## Calculated band gap and minimum optical phonon frequency of crystals of three elements

None of the numbers below were measured. The band gap and minimum optical phonon frequency of these 16 crystals of three elements were calculated with LDA in the unnamed code.

| crystal | structure | band gap (eV) | min. optical phonon at Γ (cm⁻¹) |
|---|---|---|---|
| La3LuO6 | Cm | 3.8 | 73 |
| SiGeSn2 | Pmm2 | 0.0 | 49 |
| Sc2InN3 | P-3m1 | 0.9 | 123 |
| WTeO6 | R-3 | 2.1 | 181 |
| FeCo2Ni | P4/mmm | 0.0 | 204 |
| PtGeAs | half-Heusler | 0.0 | 166 |
| Si2Pb3C | I-4m2 | 0.0 | 35 |
| HfWC2 | R-3m | 0.0 | 103 |
| HfSiC2 | P6_3mc | 0.9 | 46 |
| Mg3ZnO4 | Pm-3m | 2.5 | 187 |
| Mn3Ge2Sn | P6/mmm | 0.0 | 101 |
| NiPdSi | half-Heusler | 0.0 | 217 |
| NiAuSn8 | C222 | 0.0 | 44 |
| TiSiC2 | P3m1 | 1.0 | 61 |
| WMoO4 | Cmmm | 0.0 | 135 |
| AlB5As6 | P-6m2 | 0.0 | -331 |

NiPdSi has the highest minimum optical phonon frequency in the table, at 217 cm⁻¹, and AlB5As6 the lowest, at -331 cm⁻¹. Whatever the minimum optical phonon frequency, the band gap seems to go its own way in this table. Band gaps calculated with LDA usually come out smaller than measured ones. A quick word on reading the table: a negative number in the phonon frequency column stands for an imaginary frequency. That means the structure is not stable in the form shown here.